A table of work function and density of states near the Fermi level for films that contain iridium

Using LDA in SIESTA 5.4.2, we calculated the work function and density of states near the Fermi level of 13 films that contain iridium, and the results are listed below. Before these calculations, the crystal structures were relaxed with r2SCAN.

| crystal | crystal structure | film | work function (eV) | DOS within 0.2 eV of the Fermi level (states/eV per atom) |
|---|---|---|---|---|
| IrW(001) | Pmma | 4.8 Å | 5.2 | 0.97 |
| NbIrSi(001) | Pnma | 14.5 Å | 4.3 | 0.65 |
| CdIr4(10-11) | R-3m | 9.5 Å | 4.8 | 1.13 |
| TiIrSi2(001) | P2_1/m | 18.1 Å | 5.0 | 0.54 |
| Al6Cu3Ir(11-20) | P3m1 | 4.1 Å | 4.6 | 0.48 |
| ZrIr2MoSi2(100) | Pmn2_1 | 5.7 Å | 4.5 | 0.76 |
| IrRuO4(010) | Cmmm | 9.5 Å | 6.0 | 0.56 |
| NiIrSiGe(110) | Pmm2 | 4.5 Å | 5.1 | 0.63 |
| IrO2(110) | I4_1/amd | 6.8 Å | 5.9 | 0.71 |
| VIr3(311) | Cu3Au type | 6.9 Å | 4.8 | 1.05 |
| Ba2IrO4(100) | I4/mmm | 6.0 Å | 3.0 | 0.81 |
| GaNiIrBi(100) | Pmn2_1 | 7.8 Å | 4.4 | 0.54 |
| Ir3W(10-11) | P6_3/mmc | 12.9 Å | 4.9 | 0.81 |

For work function, the extremes are IrRuO4(010) (6.0 eV), with the largest value, and Ba2IrO4(100) (3.0 eV), with the smallest value. No clear pattern connects density of states near the Fermi level with work function across the table.